The table gives calculated values for 10 crystals of space group C2/m. It shows the degree of spin polarisation near the Fermi level and volume per atom. We used PBE in VASP 6.6.1 for all of them.

```
crystal    degree of spin polarisation (%)  volume per atom (Å³)
Sr2RuSnO6                              100                  13.2
CuSnO3                                  81                  13.3
Ni3Pd                                   79                  12.1
CoPd                                    79                  13.3
FeNi3                                   73                  11.1
CoNi3Pt2                                70                  12.7
Ni4Pt3                                  64                  13.2
Fe5Ni2                                  49                  11.5
CoNiPd2O4                               41                  10.8
MnNiPd2O4                               11                  11.2
```

A similar volume per atom does not mean a similar degree of spin polarisation near the Fermi level. FeNi3 and MnNiPd2O4 have 11.1 Å³ and 11.2 Å³ for volume per atom. For degree of spin polarisation near the Fermi level they have 73 % and 11 %. There is a trend in the table. Crystals with a larger volume per atom tend to have a higher degree of spin polarisation near the Fermi level.

An exception is Ni4Pt3. Its volume per atom is larger than that of Ni3Pd, at 13.2 Å³ against 12.1 Å³. Its degree of spin polarisation near the Fermi level is lower, though, at 64 % against 79 %. 7 crystals in the table contain nickel. Their mean volume per atom is 11.8 Å³. The other crystals have a mean volume per atom of 13.3 Å³.